This table holds calculated change in volume per atom and distance to the site's neighbours for 16 point defects in crystals that contain lithium. The method is PET-OMAD-S, and the program is UPET.

```
crystal     crystal structure                                          defect  change in volume (%)  mean distance to neighbours (Å)
LiAlO2                 Pna2_1                      Zn-doped, cell of 32 atoms                  2.20                            1.994
Li5AlAgSn                 R3m                      Mg-doped, cell of 32 atoms                  1.77                            3.026
Li11Mg                  P-6m2                      Cd-doped, cell of 48 atoms                 -1.34                            2.998
NaLiCu2Se2               P4mm                                          25% Br                 17.05                            3.296
Li6AlCu                 P-6m2                                        5.56% Ag                 -1.70                            2.781
Li3Ag                P6_3/mmc                                        16.7% Pd                 -3.09                            2.761
LiTlGe                 P6_3mc                                          25% Sn                  1.05                            3.129
NaLiPt4                 F-43m                      Ag-doped, cell of 24 atoms                 -0.53                            3.070
Li2ZrMoO6                  R3                       W-doped, cell of 40 atoms                  0.08                            1.936
LiTiO2                   R-3m                                        14.3% Bi                  7.32                            2.271
SrLi2             cubic Laves                      Na-doped, cell of 48 atoms                 -0.97                            3.754
LiAg3                P6_3/mmc  25% Zn, +3% biaxial strain in the (0001) plane                 -0.34                            2.844
LiAuSn               P6_3/mmc                                        8.33% Cd                  1.17                            3.043
LiOsO3                   R-3c                      Re-doped, cell of 40 atoms                 -0.13                            1.894
LiTlNi2              P6_3/mmc                      Ag-doped, cell of 24 atoms                  1.50                            2.551
LiZrAlPd                F-43m                      Mg-doped, cell of 32 atoms                  1.06                            2.799
```

The distance to the site's neighbours ranges from 1.894 Å for Re-doped LiOsO3 up to 3.754 Å for Na-doped SrLi2. Between the change in volume per atom and the distance to the site's neighbours there is no clear pattern here. Split the table: 4 crystals contain oxygen. Their mean distance to the site's neighbours is 2.024 Å, against 3.004 Å for the rest.